### Crystals of four elements: density, band gap and volume per atom

In this section we compare 13 crystals of four elements. With revPBE in GPAW, we calculate their density, band gap and volume per atom, which the table lists. We do not calculate the mean atomic mass. We take it from the formula of each crystal.

| crystal | structure | density (g/cm³) | band gap (eV) | mean atomic mass (u) | volume per atom (Å³) |
|---|---|---|---|---|---|
| Al6Ga2As7P | Cm | 3.7 | 1.4 | 54 | 23.73 |
| TaSi2Ge2C | P3m1 | 5.8 | 0.0 | 66 | 18.79 |
| HfPtRuSi2 | I-4m2 | 11.1 | 0.0 | 106 | 15.87 |
| SiGePb2C4 | P3m1 | 7.7 | 0.3 | 70 | 15.09 |
| CaBe2CS | P3m1 | 2.6 | 1.3 | 20 | 13.28 |
| TiTa2VC2 | P3m1 | 10.1 | 0.0 | 81 | 13.23 |
| Ta2VMoC2 | P3m1 | 11.3 | 0.0 | 89 | 13.06 |
| GaBPN | P3m1 | 4.2 | 0.4 | 31 | 12.39 |
| ScAl2GaN4 | P3m1 | 3.8 | 2.9 | 28 | 12.19 |
| ZrTaCN | P3m1 | 10.5 | 0.0 | 75 | 11.78 |
| HfCd2SiO6 | Cm | 7.5 | 1.8 | 53 | 11.69 |
| HfTaCN | P3m1 | 13.7 | 0.0 | 96 | 11.68 |
| TiTaCN | P3m1 | 9.9 | 0.0 | 64 | 10.64 |

HfTaCN has the highest density in the table (13.7 g/cm³), and CaBe2CS has the lowest density (2.6 g/cm³). The mean atomic mass and the density mostly rise together: a higher mean atomic mass usually comes with a higher density. Compared with GaBPN, Al6Ga2As7P goes against the trend. It has a higher mean atomic mass, 54 u instead of 31 u, and still its density of 3.7 g/cm³ is lower than the 4.2 g/cm³ of GaBPN. The atoms of Al6Ga2As7P are heavier, yet Al6Ga2As7P is less dense than GaBPN. The reason is that they take up more room, 23.73 Å³ per atom against 12.39 Å³. Since density is the mean atomic mass divided by the volume per atom, the extra volume outweighs the extra mass.

revPBE usually gives band gaps that are smaller than the measured values.